The volume per atom and density of crystals that contain tin from calculation

I calculated the volume per atom and density of 15 crystals that contain tin with PBEsol, using VASP 6.6.1, and collect the results in the table below. I obtained the mean atomic mass from the chemical formula alone, not from the calculations.

| crystal | volume per atom (Å³) | mean atomic mass (u) | density (g/cm³) |
|---|---|---|---|
| Ga3Au10Sn3 (P1) | 19.1 | 158.4 | 13.75 |
| TaSn (rock salt) | 21.7 | 149.8 | 11.48 |
| WSnO5 (P4/mmm) | 10.0 | 54.6 | 9.07 |
| SnO2 (P4_2/nmc) | 11.4 | 50.2 | 7.32 |
| BaSn5 (P6/mmm) | 29.1 | 121.8 | 6.94 |
| SnO2 (P4_2/mnm) | 12.2 | 50.2 | 6.84 |
| SnTe (rock salt) | 31.1 | 123.2 | 6.58 |
| SnO2 (Cm) | 13.7 | 50.2 | 6.07 |
| BaSn2 (P-3m1) | 34.6 | 124.9 | 6.00 |
| SnO2 (CdI2 type) | 14.5 | 50.2 | 5.76 |
| Sn2Se3S (Pm) | 25.3 | 84.4 | 5.54 |
| SnS (rock salt) | 23.7 | 75.4 | 5.28 |
| ZnSnP2 (I-42d) | 22.3 | 61.5 | 4.58 |
| KSnBr5 (P4/mmm) | 28.9 | 79.6 | 4.57 |
| Cs8TiSn7I24 (P1) | 46.7 | 124.7 | 4.43 |

Crystals with a higher mean atomic mass tend to have a larger volume per atom as well, although the trend is not strict. An exception is Ga3Au10Sn3: its mean atomic mass of 158.4 u is higher than that of BaSn5 (121.8 u), but its volume per atom is smaller, 19.1 Å³ compared with 29.1 Å³. A further exception is found for TaSn and KSnBr5: TaSn has the higher mean atomic mass (149.8 u against 79.6 u), yet its volume per atom of 21.7 Å³ is smaller than the 28.9 Å³ of KSnBr5. In this set, the volume per atom is largest for Cs8TiSn7I24 and smallest for WSnO5, at 46.7 Å³ and 10.0 Å³ respectively.